## Poisson's ratio, Debye temperature and mean nearest-neighbour distance for crystals that contain cobalt

Calculated values of Poisson's ratio, Debye temperature and mean nearest-neighbour distance follow for 12 crystals that contain cobalt. Method: MACE-MPA-0. Program: MACE 0.3.16. Some of these crystals exist only on paper. Calculations of this sort do not show whether they can all be made.

```json
[
  {"crystal": "CoPd8 (I4/mmm)", "Poisson's ratio": 0.3373, "elastic Debye temperature (K)": 303.2, "mean nearest-neighbour distance (Å)": 2.7260},
  {"crystal": "MnCoPdPt (Pmmm)", "Poisson's ratio": 0.3016, "elastic Debye temperature (K)": 353.6, "mean nearest-neighbour distance (Å)": 2.6889},
  {"crystal": "ScCoPd (Imma)", "Poisson's ratio": 0.3302, "elastic Debye temperature (K)": 324.8, "mean nearest-neighbour distance (Å)": 2.6279},
  {"crystal": "CoIrRu2 (P-6m2)", "Poisson's ratio": 0.2697, "elastic Debye temperature (K)": 491.1, "mean nearest-neighbour distance (Å)": 2.5950},
  {"crystal": "Co5NiIr2 (C2/m)", "Poisson's ratio": 0.2687, "elastic Debye temperature (K)": 461.5, "mean nearest-neighbour distance (Å)": 2.5587},
  {"crystal": "MnCoNi9Pt (P4mm)", "Poisson's ratio": 0.2930, "elastic Debye temperature (K)": 460.1, "mean nearest-neighbour distance (Å)": 2.5060},
  {"crystal": "MnFeCo5Pt (Pmmm)", "Poisson's ratio": 0.2999, "elastic Debye temperature (K)": 411.7, "mean nearest-neighbour distance (Å)": 2.4931},
  {"crystal": "MnCoNi6 (P4/mmm)", "Poisson's ratio": 0.2800, "elastic Debye temperature (K)": 505.4, "mean nearest-neighbour distance (Å)": 2.4869},
  {"crystal": "Co2NiCu (P4/mmm)", "Poisson's ratio": 0.2912, "elastic Debye temperature (K)": 477.1, "mean nearest-neighbour distance (Å)": 2.4828},
  {"crystal": "Co3RhSi4 (R3)", "Poisson's ratio": 0.2907, "elastic Debye temperature (K)": 597.9, "mean nearest-neighbour distance (Å)": 2.3367},
  {"crystal": "MgCo3C (Pm-3m)", "Poisson's ratio": 0.2946, "elastic Debye temperature (K)": 522.6, "mean nearest-neighbour distance (Å)": 2.0416},
  {"crystal": "FeCoB2 (Cc)", "Poisson's ratio": 0.2579, "elastic Debye temperature (K)": 757.8, "mean nearest-neighbour distance (Å)": 1.9546}
]
```

A larger mean nearest-neighbour distance tends to go with a lower Debye temperature, though not in every case. Not every pair follows the tendency. CoIrRu2 has a larger mean nearest-neighbour distance than MnFeCo5Pt (2.5950 Å and 2.4931 Å), but its Debye temperature is higher (491.1 K and 411.7 K). At the top of the range in mean nearest-neighbour distance stands CoPd8, with 2.7260 Å. At the bottom stands FeCoB2, with 1.9546 Å.